## Surface energy and mean nearest-neighbour distance of films with (111) faces

The table lists surface energy and mean nearest-neighbour distance for 9 films with (111) faces. All values were calculated with PET-OMAD-S in UPET 0.3.1.

```
crystal,crystal structure,film,surface energy (J/m²),mean nearest-neighbour distance (Å)
W(111),bcc,13.8 Å,3.81,2.642
Ru(111),fcc,11.0 Å,2.49,2.585
Nb(111),bcc,8.6 Å,2.40,2.676
Cu3Pt(111),Cu3Au type,8.6 Å,1.63,2.556
Pt(111),fcc,9.2 Å,1.60,2.759
Pd(111),fcc,11.2 Å,1.55,2.734
Au(111),bcc,12.4 Å,1.20,2.719
LiZn(111),Fd-3m,10.5 Å,0.75,2.559
CdF2(111),fluorite,6.2 Å,0.40,2.334
```

Sorting by surface energy gives no clear order in the mean nearest-neighbour distance. The mean nearest-neighbour distance is largest for Pt(111) (2.759 Å) and smallest for CdF2(111) (2.334 Å).